This page lists the distance to the site's neighbours and change in volume per atom of 13 point defects in crystals that contain magnesium. I calculated all values with PET-MAD-S 1.6 in UPET 0.3.1.

| crystal | crystal structure | defect | mean distance to neighbours (Å) | change in volume (%) |
|---|---|---|---|---|
| MgZnAl4O8 | F-43m | Cl-doped, cell of 28 atoms | 2.330 | 4.6 |
| Mg2Pb | antifluorite | In-doped, cell of 24 atoms | 3.037 | 1.6 |
| Mg2BeCd2Te5 | R3m | Sb-doped, cell of 30 atoms | 2.697 | 0.1 |
| Mg2AsI | P3m1 | Al-doped, −0.75% biaxial strain in the (0001) plane, cell of 36 atoms | 2.414 | −0.1 |
| Mg2AlIn | P2/m | Zn-doped, cell of 32 atoms | 3.081 | −0.2 |
| MgPb2 | P-6m2 | 25% Au | 3.267 | −0.5 |
| Mg2Zn3CdO6 | Cm | Li-doped, cell of 36 atoms | 1.979 | −0.7 |
| Mg3Zr2Ti2Cd | I4mm | 10% Ta | 3.060 | −0.8 |
| Mg2Sc | P6_3/mmc | Cd-doped, cell of 24 atoms | 3.199 | −0.8 |
| MgAl2Cu | Cmcm | 25% Ni | 2.534 | −1.1 |
| MgAgSb | half-Heusler | S-doped, cell of 24 atoms | 2.790 | −1.2 |
| MgZn2CdS4 | P3m1 | Al-doped, cell of 32 atoms | 2.293 | −1.5 |
| MgCuAs | P4/nmm | C-doped, cell of 24 atoms | 2.431 | −3.9 |

I looked for a link between change in volume per atom and distance to the site's neighbours here and did not find a clear one. Change in volume per atom ranges from −3.9 % for C-doped MgCuAs up to 4.6 % for Cl-doped MgZnAl4O8. For the crystals that contain aluminium, 3 in all, the change in volume per atom averages 1.1 %. For the remaining ones it averages −0.8 %.